# Tin vacancies in crystals that contain sulfur compared by defect formation energy, maximum shift of a host atom and outward shift of the neighbours

The table below lists the defect formation energy, maximum shift of a host atom and outward shift of the neighbours of 6 tin vacancies in crystals that contain sulfur, calculated with PBE in the unnamed code.

```
crystal     crystal structure                                                      defect  defect formation energy (eV)  max. shift of a host atom (Å)  mean outward shift of neighbours (Å)
SnPbTeS                   R3m                                Sn vacancy, cell of 27 atoms                          1.37                           0.30                                 0.078
TaSn2Se3S3                  –  Sn vacancy (next to 2 S and 4 Se), sheet, cell of 26 atoms                          2.24                           0.42                                 0.011
SnPS3                      Pc                  Sn vacancy (9-fold site), cell of 39 atoms                          2.39                           1.02                                 0.077
SnS2                    I-42d                                Sn vacancy, cell of 29 atoms                          2.25                           1.15                                -0.769
Sn4Se7S                     –           Sn vacancy (site 4 of 4), sheet, cell of 35 atoms                          3.87                           1.17                                 0.221
TiSn3SeS7                   –  Sn vacancy (next to 5 S and 1 Se), sheet, cell of 35 atoms                          2.82                           1.21                                -0.049
```

- Looking at the defect formation energy, the Sn vacancy in SnPbTeS is at the low end of the table with 1.37 eV and the Sn vacancy in Sn4Se7S at the high end with 3.87 eV.
- A larger maximum shift of a host atom tends to come with a higher defect formation energy in this table.
- It does not hold for the Sn vacancy in SnS2 and the Sn vacancy in SnPS3. Here the crystal with the larger maximum shift of a host atom, the Sn vacancy in SnS2 (1.15 Å against 1.02 Å), is also the one whose defect formation energy is lower (2.25 eV against 2.39 eV).
- Take the Sn vacancy in SnS2 and the Sn vacancy in Sn4Se7S: their maximum shift of a host atom hardly differs (1.15 Å versus 1.17 Å), yet their defect formation energy is 2.25 eV and 3.87 eV.

Each defect is neutral, and its energy is taken relative to the pure elements, with which atoms are exchanged.